Calculated ionisation energy, electron affinity and band gap of films that contain aluminium

The values in this table come from PBE0@PBE calculations in GPAW 26.7.0 and cover the ionisation energy, electron affinity and band gap of 8 films that contain aluminium. A relaxation with LDA precedes these calculations and supplies the crystal structures.

<table>
<tr><th>crystal</th><th>crystal structure</th><th>film</th><th>ionisation energy (eV)</th><th>electron affinity (eV)</th><th>band gap (eV)</th></tr>
<tr><td>Al3Sb2As(010)</td><td>Imm2</td><td>19.0 Å</td><td>5.58</td><td>3.831</td><td>1.75</td></tr>
<tr><td>AlGaSbAs(11-20)</td><td>R3m</td><td>8.3 Å</td><td>5.53</td><td>3.543</td><td>1.99</td></tr>
<tr><td>Ga3AlAs4(010)</td><td>Cm</td><td>5.9 Å</td><td>6.10</td><td>3.954</td><td>2.14</td></tr>
<tr><td>Al3GaSbAs3(010)</td><td>Cm</td><td>8.1 Å</td><td>5.82</td><td>3.621</td><td>2.20</td></tr>
<tr><td>Al2InAs3(100)</td><td>I-4m2</td><td>8.2 Å</td><td>5.90</td><td>3.550</td><td>2.35</td></tr>
<tr><td>InAlN2(11-20)</td><td>P3m1</td><td>8.2 Å</td><td>6.45</td><td>3.614</td><td>2.84</td></tr>
<tr><td>NaAlSeS(11-20)</td><td>R3m</td><td>16.2 Å</td><td>5.88</td><td>2.288</td><td>3.59</td></tr>
<tr><td>AlGaO3(001)</td><td>C2/m</td><td>11.0 Å</td><td>8.55</td><td>4.378</td><td>4.18</td></tr>
</table>

- Al3Sb2As(010) marks the lower end of the band gap values with 1.75 eV, and AlGaO3(001) the upper end with 4.18 eV.
- In general, the band gap rises with the ionisation energy, although not in every case.
- Counter to this tendency, the band gap of Ga3AlAs4(010) (2.14 eV) is smaller than that of NaAlSeS(11-20) (3.59 eV), even though the ionisation energy of Ga3AlAs4(010) is higher (6.10 eV vs 5.88 eV).
- Averaged over the 5 crystals that contain arsenic, the band gap is 2.09 eV, compared with 3.54 eV for the rest.
- Al3GaSbAs3(010) and NaAlSeS(11-20) have nearly the same ionisation energy (5.82 eV and 5.88 eV) but clearly different values of the band gap (2.20 eV and 3.59 eV).